Table of work function and density of states near the Fermi level for films with (001) faces

We calculated the work function and density of states near the Fermi level of 10 films with (001) faces with PBE, using CP2K 2026.2. The results are listed below.

| crystal | crystal structure | film | work function (eV) | DOS within 0.2 eV of the Fermi level (states/eV per atom) |
|---|---|---|---|---|
| In(001) | – | 12 Å, In at the surface | 3.77 | 0.53 |
| AlNi(001) | Pmmn | 10.2 Å | 4.03 | 0.59 |
| NbCrP(001) | Pnma | 3.7 Å | 4.14 | 0.93 |
| TiGe2(001) | Fddd | 6.6 Å | 4.16 | 1.06 |
| YBi(001) | rock salt | 19.0 Å | 4.27 | 0.13 |
| W2Si3Ge(001) | Imma | 8.0 Å | 4.42 | 0.47 |
| AlCo(001) | P2_13 | 9.2 Å | 4.57 | 1.22 |
| IrTe2(001) | Pa-3 | 6.5 Å | 4.59 | 0.98 |
| MoGe2(001) | – | 8 Å, Ge at the surface | 4.60 | 0.67 |
| Al3GaPt4(001) | – | 10 Å, Ga at the surface | 4.60 | 0.28 |

The density of states near the Fermi level does not follow the work function in any clear way here. With a work function of 4.57 eV for AlCo(001) and 4.60 eV for Al3GaPt4(001), the two are close, yet their densities of states near the Fermi level differ: 1.22 states/eV per atom against 0.28 states/eV per atom. AlCo(001) has the highest density of states near the Fermi level in the table, 1.22 states/eV per atom, and YBi(001) has the lowest density of states near the Fermi level, 0.13 states/eV per atom.